# A table of crystals of space group Fd-3m with their band gaps

For 7 crystals of space group Fd-3m, the band gaps were calculated with PBE, using CP2K 2026.2, and are collected in the table that follows. The crystal structures used here had previously been relaxed with PBEsol. The mean atomic mass is given for reference. It is determined by the formula rather than by the calculations. As a rule, PBE underestimates band gaps in comparison with measurement.

```
crystal   mean atomic mass (u)  band gap (eV)
TaNbC2                      74          0.000
LiCd                        60          0.000
Ge3N4                       39          2.173
Lu2Sn2O7                    64          2.861
La2Ti2O7                    44          2.865
La2Zr2O7                    52          3.972
La2Hf2O7                    68          4.594
```

For these crystals, knowing the mean atomic mass tells us little about the band gap. For the 4 crystals that contain oxygen, the mean band gap amounts to 3.573 eV, compared with 0.724 eV for the remainder of the table.